Each row of the table below is one of 8 crystals that contain tellurium. The columns give the Young's modulus and density, which we calculated with PBEsol in VASP 6.6.1.

| crystal | structure | Young's modulus (GPa) | density (g/cm³) |
|---|---|---|---|
| RbKTe | half-Heusler | 16 | 3.0 |
| MgTe | R3m | 31 | 3.8 |
| MgCdTeSe | P3m1 | 35 | 4.7 |
| Mg3CdTeSeS2 | Pmm2 | 41 | 3.6 |
| MgZn2Te3 | I-4m2 | 49 | 5.0 |
| CdPb2Te3 | P-3m1 | 51 | 8.1 |
| Zn4TeSe2S | Pm | 72 | 5.2 |
| LiTaTe2 | P6_3/mmc | 91 | 8.4 |

The Young's modulus was highest for LiTaTe2 at 91 GPa and lowest for RbKTe at 16 GPa. Next we compared the density with the Young's modulus. Crystals with a higher density mostly had a higher Young's modulus as well, though not in every case. The trend did not hold for every pair. MgTe had the higher density (3.8 g/cm³ against 3.6 g/cm³), yet its Young's modulus (31 GPa) was lower than that of Mg3CdTeSeS2 (41 GPa).